Here are minimum direct gaps for 10 crystals of space group Amm2 that contain oxygen. The calculations used AM05 and were carried out in Quantum ESPRESSO. The input structures had been relaxed with r2SCAN. Unlike the other columns, the mean atomic mass needs no calculation. It is fixed by the formula.

| crystal | mean atomic mass (u) | minimum direct gap (eV) |
|---|---|---|
| RbNbO3 | 45.27 | 3.2 |
| KHf2AsO6 | 56.70 | 3.7 |
| CsNbO3 | 54.76 | 4.3 |
| LiNbO3 | 29.57 | 3.4 |
| KNbO3 | 36.00 | 2.9 |
| NaNbO3 | 32.78 | 3.0 |
| KYSn2O6 | 46.14 | 2.2 |
| Ba2TiSnO6 | 53.72 | 2.5 |
| Ba2ScTaO6 | 59.66 | 1.7 |
| Ba2HfTiO6 | 59.70 | 3.0 |

The minimum direct gap ranges from 1.7 eV for Ba2ScTaO6 to 4.3 eV for CsNbO3. Knowing the mean atomic mass of a crystal here says little about its minimum direct gap. For the 3 crystals that contain barium, the minimum direct gap averages 2.4 eV. For all others it averages 3.2 eV. Compare Ba2ScTaO6 with Ba2HfTiO6. Their mean atomic masses nearly match, at 59.66 u and 59.70 u. Their minimum direct gaps do not, at 1.7 eV and 3.0 eV. The series LiNbO3 3.4 eV, NaNbO3 3.0 eV, KNbO3 2.9 eV, RbNbO3 3.2 eV, CsNbO3 4.3 eV replaces one element by the next one down its group. The minimum direct gap does not follow a single direction.